# Calculated minimum direct gaps across crystals of space group I4/mmm

Here we have 12 crystals of space group I4/mmm. Their minimum direct gaps were computed with PBE, using SIESTA. For the structures, we relied on a prior relaxation with PBEsol. Unlike the other columns, the mean atomic mass needs no calculation, since the formula fixes it.

```json
[
  {"crystal": "Ca2GeO4", "minimum direct gap (eV)": 3.615, "mean atomic mass (u)": 31.0},
  {"crystal": "Zr4HfO10", "minimum direct gap (eV)": 3.432, "mean atomic mass (u)": 46.9},
  {"crystal": "Al3InN4", "minimum direct gap (eV)": 3.245, "mean atomic mass (u)": 31.5},
  {"crystal": "K2PtH4", "minimum direct gap (eV)": 2.725, "mean atomic mass (u)": 39.6},
  {"crystal": "Sr4Ti3O10", "minimum direct gap (eV)": 2.198, "mean atomic mass (u)": 38.5},
  {"crystal": "Zr4TiO10", "minimum direct gap (eV)": 1.564, "mean atomic mass (u)": 38.2},
  {"crystal": "Bi2SeO2", "minimum direct gap (eV)": 1.493, "mean atomic mass (u)": 105.8},
  {"crystal": "Zr4GeO10", "minimum direct gap (eV)": 0.521, "mean atomic mass (u)": 39.8},
  {"crystal": "Sc3Ga2N5", "minimum direct gap (eV)": 0.395, "mean atomic mass (u)": 34.4},
  {"crystal": "Sc3AlN4", "minimum direct gap (eV)": 0.338, "mean atomic mass (u)": 27.2},
  {"crystal": "YSc2AlN4", "minimum direct gap (eV)": 0.332, "mean atomic mass (u)": 32.7},
  {"crystal": "Sc4InN5", "minimum direct gap (eV)": 0.190, "mean atomic mass (u)": 36.5}
]
```

- Looking at the minimum direct gap, Ca2GeO4 sits at the top with 3.615 eV, while Sc4InN5 is at the bottom with 0.190 eV.
- Knowing the mean atomic mass of a crystal here tells you little about its minimum direct gap.
- The mean atomic mass hardly separates K2PtH4 (39.6 u) from Zr4GeO10 (39.8 u), while the minimum direct gap does: 2.725 eV for K2PtH4, 0.521 eV for Zr4GeO10.
- The 4 crystals that contain scandium have a mean minimum direct gap of 0.314 eV, and the others one of 2.349 eV.